### Point defects in crystals that contain niobium: calculated density of states near the Fermi level and distance to the site's neighbours

For this exercise we took 10 point defects in crystals that contain niobium and calculated their density of states near the Fermi level and distance to the site's neighbours with PBEsol, using VASP 6.6.1. The results are in the table.

```
crystal,crystal structure,defect,DOS within 0.4 eV of the Fermi level (states/eV per atom),mean distance to neighbours (Å)
Nb3Ga,Pm-3n,25% Cd,1.205,2.9472
Nb2CN,Imm2,25% S,0.454,2.3705
NbSi3C4,P3m1,6.25% N,0.268,1.9441
Nb2Mo2CN3,P3m1,12.5% V,0.426,2.1883
Hf4NbN5,R-3m,8.33% Ta,0.303,2.2433
Nb3Sb,Pm-3n,"Ta-doped, cell of 32 atoms",0.708,3.0406
NbMo2,CdI2 type,"25% Sn, +2.4% biaxial strain in the (0001) plane",0.626,2.8300
TaNbCN,Amm2,"Zr-doped, cell of 24 atoms",0.392,2.2418
Ti2NbCo9,Cmmm,5.56% Ni,1.283,2.5120
TaNb3C4,Pm-3m,"V-doped, cell of 32 atoms",0.368,2.1860
```

Of all the crystals, Ta-doped Nb3Sb had the largest distance to the site's neighbours (3.0406 Å), while NbSi3C4 with 6.25% N had the smallest (1.9441 Å). Next we compared the distance to the site's neighbours with the density of states near the Fermi level. Crystals with a larger distance to the site's neighbours mostly had a higher density of states near the Fermi level as well, though not in every case.

The trend breaks for Hf4NbN5 with 8.33% Ta and Nb2Mo2CN3 with 12.5% V. Although the distance to the site's neighbours of Hf4NbN5 with 8.33% Ta is larger (2.2433 Å, compared with 2.1883 Å for Nb2Mo2CN3 with 12.5% V), the density of states near the Fermi level of Hf4NbN5 with 8.33% Ta is lower (0.303 states/eV per atom, compared with 0.426 states/eV per atom). Likewise, Ta-doped Nb3Sb had a larger distance to the site's neighbours than Ti2NbCo9 with 5.56% Ni (3.0406 Å versus 2.5120 Å). Its density of states near the Fermi level, however, was lower: we obtained 0.708 states/eV per atom for Ta-doped Nb3Sb and 1.283 states/eV per atom for Ti2NbCo9 with 5.56% Ni.